## Mean nearest-neighbour distance, density and Poisson's ratio of crystals of space group Cm

The following table gives the mean nearest-neighbour distance, density and Poisson's ratio of 10 crystals of space group Cm, as calculated with Stillinger-Weber in LAMMPS. The mean atomic mass required no calculation of the crystal and was obtained from the formula alone.

| crystal | mean nearest-neighbour distance (Å) | density (g/cm³) | mean atomic mass (u) | Poisson's ratio |
|---|---|---|---|---|
| ZnCd3HgTe5 | 2.740 | 6.3 | 124.12 | 0.3147 |
| Hg4Te3Se | 2.717 | 8.1 | 158.02 | 0.3461 |
| ZnCd2Hg3Te3Se3 | 2.635 | 7.0 | 125.97 | 0.3195 |
| Zn2Cd3TeSe4 | 2.537 | 5.7 | 91.15 | 0.2834 |
| ZnHg3Te2S2 | 2.535 | 7.4 | 123.31 | 0.3532 |
| Zn5CdTe3Se3 | 2.520 | 5.6 | 88.25 | 0.3077 |
| Zn2CdTe2S | 2.498 | 5.4 | 88.40 | 0.3187 |
| ZnCd4S5 | 2.455 | 4.7 | 67.53 | 0.2543 |
| Zn2Cd3Se2S3 | 2.435 | 5.0 | 72.21 | 0.2783 |
| Zn3HgSe2S2 | 2.420 | 5.7 | 77.35 | 0.3245 |

A tendency was apparent for the mean atomic mass to be higher in crystals whose mean nearest-neighbour distance was larger. This did not hold for ZnCd4S5 and Zn3HgSe2S2. The mean nearest-neighbour distance of ZnCd4S5, 2.455 Å, exceeded that of Zn3HgSe2S2, 2.420 Å, but the mean atomic mass of ZnCd4S5 was lower, at 67.53 u against 77.35 u. Among these crystals, Zn3HgSe2S2 had the smallest mean nearest-neighbour distance (2.420 Å) and ZnCd3HgTe5 the largest (2.740 Å).

The calculations gave no indication of whether every crystal considered could be synthesized. Some were known only as hypothetical structures.